Debye temperature and volume per atom of crystals that contain molybdenum

Below, 10 crystals that contain molybdenum are listed together with their Debye temperature and volume per atom. All values were obtained from calculations with SevenNet-l3i5 in SevenNet.

```
crystal     structure  elastic Debye temperature (K)  volume per atom (Å³)
NbW4MoC6           Cm                          547.4                 10.68
Cr2Mo2C3         C2/m                          455.3                 10.92
MoP2             C2/m                          437.8                 14.86
TiTaMoSi6          P2                          436.4                 14.14
WMoN2            Pmm2                          404.1                 10.39
CoIrMo           Imma                          383.9                 13.76
Mo3As2P           R32                          359.9                 15.88
TiMo3            P2/m                          280.9                 15.80
Cu2Ir2W3Mo         Pm                          273.4                 14.69
TaNbMo2          P2/m                          259.6                 16.98
```

In most cases, the volume per atom is smaller where the Debye temperature is higher. The tendency is not followed by MoP2 and CoIrMo. Although the Debye temperature of MoP2 is higher (437.8 K against 383.9 K), its volume per atom is larger than that of CoIrMo (14.86 Å³ against 13.76 Å³). The highest Debye temperature in the table is found for NbW4MoC6 (547.4 K), the lowest for TaNbMo2 (259.6 K). Calculations of this kind do not show whether all of these crystals can be made, and some of them exist only on paper.